Table of work function and mean nearest-neighbour distance across films with (010) faces that contain nickel

The following table gives calculated work function and mean nearest-neighbour distance for 10 films with (010) faces that contain nickel. The calculations used PBEsol and were carried out in VASP 6.6.1.

| crystal | crystal structure | film | work function (eV) | mean nearest-neighbour distance (Å) |
|---|---|---|---|---|
| Ni2Pd(010) | Immm | 5.3 Å | 4.9 | 2.4725 |
| NiPdSi2(010) | – | 12 Å, Pd at the surface | 4.4 | 2.3253 |
| VNi2(010) | Immm | 8.8 Å | 4.6 | 2.4587 |
| HfCoNiSi2(010) | C2/m | 7.4 Å | 4.7 | 2.3181 |
| AlNi2As(010) | Pmc2_1 | 11.1 Å | 4.7 | 2.3197 |
| TiNiGe(010) | Pnma | 7.4 Å | 4.5 | 2.3778 |
| TiNi(010) | P2_1/m | 8.0 Å | 4.3 | 2.4200 |
| CoNi3Si4(010) | Pmc2_1 | 11.3 Å | 4.4 | 2.2417 |
| CoNiGe2(010) | Pmn2_1 | 10.5 Å | 4.7 | 2.3330 |
| Hf2NiCu(010) | Amm2 | 6.4 Å | 3.6 | 2.5302 |

Knowing the work function of a crystal in this set does not tell you much about its mean nearest-neighbour distance.